Point defects in crystals that contain cobalt and their calculated outward shift of the neighbours and defect formation energy

All outward shift of the neighbours and defect formation energy values for the 7 point defects in crystals that contain cobalt below were calculated in UPET at the PET-OMat-S level.

| crystal | crystal structure | defect | mean outward shift of neighbours (Å) | defect formation energy (eV) |
|---|---|---|---|---|
| CoNiSi4 | R-3m | Co vacancy, cell of 23 atoms | -0.065 | 3.0 |
| CoMo15 | Pm-3m | Mo vacancy (site 1 of 4), cell of 31 atoms | -0.026 | 2.6 |
| Al6CoIr5 | Cmmm | Al-on-Ir antisite (site 3 of 3), cell of 36 atoms | 0.051 | 2.5 |
| CoNiGe4 | R-3m | Ge-on-Co antisite, cell of 24 atoms | 0.174 | 2.1 |
| TiCoSb | half-Heusler | Co vacancy, cell of 23 atoms | -0.041 | 2.0 |
| Fe5Co3 | Im-3m | Fe vacancy (next to 8 Fe), cell of 31 atoms | -0.063 | 1.6 |
| FeCoNiPt | P4/mmm | Pt-on-Fe antisite, cell of 32 atoms | 0.039 | 0.3 |

Of all the crystals in the table, the Ge-on-Co antisite in CoNiGe4 shows the largest outward shift of the neighbours (0.174 Å) and the Co vacancy in CoNiSi4 the smallest (-0.065 Å). Within this set, knowing the defect formation energy of a crystal says little about its outward shift of the neighbours.

Defect energies are for neutral defects, with the atoms added or removed exchanged with the pure elements.